Values of volume per atom and lattice parameter c calculated for crystals of space group I-4

For 7 crystals of space group I-4, the volume per atom and lattice parameter c were calculated with RPBE. The calculations were performed with SIESTA, and the results are collected in the table. No conclusion about the synthesis of all of these crystals can be drawn from calculations of this type, and some of them have been described only on paper.

\begin{tabular}{lrr}
\hline
crystal & volume per atom (Å³) & c (Å) \\
\hline
Cu2HgSnS4 & 23.30 & 11.54 \\
MnCu2SnS4 & 21.89 & 11.27 \\
Cu2ZnSnS4 & 21.67 & 11.18 \\
LiLaZrHfO6 & 13.77 & 8.34 \\
LiZrHfBiO6 & 13.72 & 8.33 \\
LiYZrHfO6 & 13.28 & 8.32 \\
LiScZrHfO6 & 12.84 & 8.26 \\
\hline
\end{tabular}

The ranking by volume per atom and the ranking by lattice parameter c coincide exactly for all crystals in the table. With 11.54 Å, Cu2HgSnS4 has the largest lattice parameter c of all crystals in the table, whereas the lattice parameter c of LiScZrHfO6 is smallest, at 8.26 Å. Along the series LiScZrHfO6 8.26 Å, LiYZrHfO6 8.32 Å, LiLaZrHfO6 8.34 Å, in which one element is replaced by the one below it in the same group, the lattice parameter c increases at each step. The 3 crystals that contain sulfur have a mean lattice parameter c of 11.33 Å, whereas the mean for the remaining crystals is 8.31 Å.